**Germanium-doped crystals: distance to the site's neighbours, change in volume per atom and substitution energy**

Calculated values of the distance to the site's neighbours, change in volume per atom and substitution energy are reported here for 11 germanium-doped crystals. All calculations used SevenNet-0 as implemented in SevenNet.

\begin{tabular}{lrrrrr}
\hline
crystal & crystal structure & defect & mean distance to neighbours (Å) & change in volume (\%) & substitution energy (eV) \\
\hline
LaAlO3 & R-3c & Ge-doped, cell of 40 atoms & 1.91 & 0.85 & 4.7 \\
Zr3Si3N8 & R3 & Ge-doped, cell of 28 atoms & 1.96 & -0.22 & 1.8 \\
Sc2GaInO6 & R3 & Ge-doped, cell of 40 atoms & 1.96 & -0.52 & 1.1 \\
YSc2InN4 & I-4m2 & Ge-doped, −0.75\% biaxial strain in the (001) plane, cell of 40 atoms & 2.37 & -0.35 & 0.3 \\
YRu2Si2 & I4/mmm & Ge-doped, cell of 25 atoms & 2.48 & 0.80 & 0.6 \\
RuSi & CsCl type & Ge-doped, cell of 32 atoms & 2.59 & 0.69 & 0.9 \\
AlPd & P2\_13 & Ge-doped, cell of 32 atoms & 2.65 & 0.36 & 0.9 \\
AlBSb2 & P-4m2 & Ge-doped, cell of 32 atoms & 2.72 & 3.08 & -0.7 \\
HfTi3Si8 & C222 & Ge-doped, cell of 36 atoms & 2.73 & 0.51 & 0.2 \\
Ta5Si3 & I4/mcm & Ge-doped, cell of 32 atoms & 2.80 & 0.27 & 0.5 \\
Li9Al4 & C2/m & Ge-doped, cell of 26 atoms & 2.93 & -0.27 & -0.6 \\
\hline
\end{tabular}

Crystals with a larger distance to the site's neighbours tend to have a lower substitution energy. The tendency does not hold for Ge-doped AlPd and Ge-doped YSc2InN4. Although Ge-doped AlPd has a larger distance to the site's neighbours (2.65 Å, against 2.37 Å for Ge-doped YSc2InN4), its substitution energy of 0.9 eV is higher than the 0.3 eV of Ge-doped YSc2InN4. The highest substitution energy in the table belongs to Ge-doped LaAlO3 (4.7 eV). The lowest belongs to Ge-doped AlBSb2 (-0.7 eV).

Only neutral defects are treated here, and the energies assume exchange of atoms with the pure elements.